The table below lists the maximum shift of a host atom, gap between filled and empty levels and outward shift of the neighbours of 8 point defects in crystals that contain indium, all calculated with PBEsol in VASP 6.6.1.

```
crystal     crystal structure                                                      defect  max. shift of a host atom (Å)  gap between filled and empty levels (eV)  mean outward shift of neighbours (Å)
GaIn2SbP2                P3m1  Sb-on-Ga antisite (next to 1 P and 3 Sb), cell of 36 atoms                           1.21                                       0.0                                   0.3
ScAl2InN4                P2/m                                Sc vacancy, cell of 31 atoms                           0.13                                       0.0                                   0.1
YScAlInN4                P2/m                          Y-on-Sc antisite, cell of 32 atoms                           0.08                                       1.4                                   0.1
Al4InAs3P2                R3m  As-on-P antisite (next to 3 Al and 1 In), cell of 30 atoms                           0.07                                       0.7                                   0.1
ScInN2                 P4/mmm                         In-on-Sc antisite, cell of 32 atoms                           0.07                                       0.6                                   0.0
Sc4In3N7                  R3m           Sc-on-In antisite (site 3 of 3), cell of 42 atoms                           0.07                                       0.8                                   0.0
Ga2In3As5                 R3m           Ga-on-In antisite (site 2 of 3), cell of 30 atoms                           0.16                                       0.0                                  -0.1
In3SbAs2                 P3m1                  As vacancy (site 1 of 2), cell of 23 atoms                           1.16                                       0.0                                  -0.3
```

If you compare two crystals from the table, the one with the larger maximum shift of a host atom usually has the smaller gap between filled and empty levels. An example that breaks the trend is the Y-on-Sc antisite in YScAlInN4, which has a larger maximum shift of a host atom than the As-on-P antisite in Al4InAs3P2 (0.08 Å and 0.07 Å) but a gap between filled and empty levels that is larger (1.4 eV and 0.7 eV). If we split the table into the 4 crystals that contain scandium and the rest, the mean gap between filled and empty levels comes out at 0.7 eV and 0.2 eV respectively.